### Debye temperature, lattice parameter a and density for crystals of space group P4/mmm that contain selenium

For this exercise, 12 crystals of space group P4/mmm that contain selenium were calculated with PBEsol in the unnamed plane-wave code, and the table gives their Debye temperature, lattice parameter a and density.

```
crystal	elastic Debye temperature (K)	a (Å)	density (g/cm³)
HgPbSeS	186.79	4.15	8.845
ZnPbSeS	240.37	4.06	7.023
MgPbSeS	276.75	4.10	5.982
Sn3PbSe3S	240.41	5.94	6.604
BaYSe2F	283.42	5.53	5.079
In2SeS	216.33	4.02	6.081
CdGeSe2	276.88	3.95	6.507
CdPtTeSe	219.69	3.91	9.902
GeSnPb2Se4	237.95	5.96	7.242
Sn2Pb2TeSe2S	214.57	4.29	7.191
Ge2SnPbSe4	268.80	5.83	6.604
CdPbSeS	227.25	4.12	7.394
```

The highest Debye temperature in the table is that of BaYSe2F, at 283.42 K. At the other end stands HgPbSeS, with 186.79 K. On the whole, the density decreases as the Debye temperature increases. A case that runs against it is ZnPbSeS, whose Debye temperature of 240.37 K exceeds the 216.33 K of In2SeS, while its density of 7.023 g/cm³ is higher than the value for In2SeS, 6.081 g/cm³.